The data cover 11 crystals of space group Pmm2 that contain tin. Their density, volume per atom and formation energy were computed in GPAW 26.7.0 at the PBEsol level. No calculation was needed for the mean atomic mass. The formula determines it.

| crystal | mean atomic mass (u) | density (g/cm³) | volume per atom (Å³) | formation energy (eV/atom) |
|---|---|---|---|---|
| NiCuAuSn | 109.5 | 12.1 | 15.045 | -0.0571 |
| Cu3Ag3SnBi | 105.2 | 10.2 | 17.105 | 0.0960 |
| Ge5Sn7 | 99.5 | 5.6 | 29.532 | 0.0435 |
| GeSnTeSe | 99.5 | 6.0 | 27.336 | -0.2081 |
| Ni6Sn2BiSb | 92.0 | 9.9 | 15.498 | -0.1258 |
| Cu6SnPb | 88.4 | 10.2 | 14.457 | 0.0668 |
| Sn2SeS | 87.1 | 5.8 | 25.129 | -0.4405 |
| Ge7Sn | 78.4 | 5.4 | 24.316 | 0.0214 |
| SiSn | 73.4 | 4.6 | 26.780 | 0.1442 |
| SiSn2C | 69.4 | 5.8 | 19.987 | 0.4548 |
| Si5GeSn2 | 56.3 | 4.0 | 23.578 | 0.0869 |

NiCuAuSn has the highest density, with 12.1 g/cm³. Si5GeSn2 has the lowest, with 4.0 g/cm³. In most cases, the crystal with the higher mean atomic mass also has the higher density. Some pairs break this pattern.

Against the trend, the density of Ge5Sn7 is lower than that of Cu6SnPb, at 5.6 g/cm³ against 10.2 g/cm³. This holds although the mean atomic mass of Ge5Sn7 is higher, at 99.5 u against 88.4 u. The less dense crystal is Ge5Sn7, although its atoms are heavier than those of Cu6SnPb. The reason is the volume per atom. It is 29.532 Å³ for Ge5Sn7 and 14.457 Å³ for Cu6SnPb. The mean density is 10.8 g/cm³ for the 3 crystals that contain copper. It is 5.9 g/cm³ for the remaining crystals. Cu6SnPb and Sn2SeS agree closely in mean atomic mass, with 88.4 u and 87.1 u. They differ clearly in density, with 10.2 g/cm³ and 5.8 g/cm³.